Using the unnamed code with PBE, we obtained the density of states near the Fermi level, defect formation energy and maximum shift of a host atom of 10 point defects in crystals that contain titanium, listed in the table below.

```
crystal     crystal structure                                                                 defect  DOS within 0.4 eV of the Fermi level (states/eV per atom)  defect formation energy (eV)  max. shift of a host atom (Å)
TiIr2RuO8                Pmmm                      Ru-on-Ir antisite (site 1 of 2), cell of 24 atoms                                                        0.5                          −0.8                           0.01
Ti2Ta2NbC5                 Cm                      Ti-on-Ta antisite (site 1 of 2), cell of 30 atoms                                                        0.3                          −0.5                           0.02
Ti2N                 P4_2/mnm                                       H interstitial, cell of 25 atoms                                                        0.5                          −0.5                           0.02
Ti5Nb                  P6/mmm                                    Ti-on-Nb antisite, cell of 36 atoms                                                        1.3                           0.0                           0.01
Hf2TiCN2                 Imm2                      Ti-on-Hf antisite (site 2 of 2), cell of 30 atoms                                                        0.3                           0.1                           0.06
Ti3WC4                   R-3m                       W-on-Ti antisite (site 2 of 2), cell of 32 atoms                                                        0.3                           1.2                           0.02
Ti3WC2                   Ima2                     C vacancy (next to 4 Ti and 2 W), cell of 23 atoms                                                        0.7                           2.3                           0.08
Ti5SnN6                  C2/m                             Ti vacancy (site 3 of 3), cell of 23 atoms                                                        0.4                           2.3                           0.18
TiSi2                    Fddd  Ti vacancy, +2.4% biaxial strain in the (001) plane, cell of 35 atoms                                                        0.4                           2.3                           0.15
TiNb3N4                 P-6m2                             Nb vacancy (site 2 of 2), cell of 31 atoms                                                        0.4                           3.4                           0.22
```

The defect formation energy spans from −0.8 eV for the Ru-on-Ir antisite in TiIr2RuO8 to 3.4 eV for the Nb vacancy in TiNb3N4. The defect formation energy and the maximum shift of a host atom tend to move together. Where the defect formation energy is higher, the maximum shift of a host atom is mostly larger too. The Ti-on-Nb antisite in Ti5Nb and the Ti-on-Ta antisite in Ti2Ta2NbC5 go against this tendency. The Ti-on-Nb antisite in Ti5Nb has the higher defect formation energy (0.0 eV against −0.5 eV), yet its maximum shift of a host atom, 0.01 Å, is smaller than that of the Ti-on-Ta antisite in Ti2Ta2NbC5, 0.02 Å. Energies below refer to neutral defects, with atoms added or removed by exchange with the pure elements.